The table lists 6 crystals of space group P-1 that contain oxygen with their maximum zone-centre phonon frequency without LO shift, lattice parameter a, lattice parameter b and band gap, calculated with r2SCAN in the unnamed code.

| crystal | max. phonon at Γ, no LO shift (cm⁻¹) | a (Å) | b (Å) | band gap (eV) |
|---|---|---|---|---|
| Ba2LaRuO6 | 739 | 6.024 | 6.026 | 1.0 |
| NbBiO4 | 886 | 5.543 | 7.651 | 3.0 |
| NbAsO4 | 928 | 5.439 | 7.596 | 2.6 |
| TaVO5 | 958 | 4.769 | 5.414 | 2.0 |
| NbAlO4 | 977 | 5.128 | 7.496 | 3.2 |
| LiGaMo2O8 | 995 | 6.718 | 7.089 | 4.0 |

LiGaMo2O8 has the highest maximum zone-centre phonon frequency without LO shift (995 cm⁻¹) and Ba2LaRuO6 the lowest maximum zone-centre phonon frequency without LO shift (739 cm⁻¹). Crystals with a higher maximum zone-centre phonon frequency without LO shift mostly have a larger band gap as well. TaVO5 and NbBiO4 run against this. TaVO5 has the higher maximum zone-centre phonon frequency without LO shift (958 cm⁻¹ against 886 cm⁻¹), but its band gap, 2.0 eV, is smaller than the 3.0 eV of NbBiO4.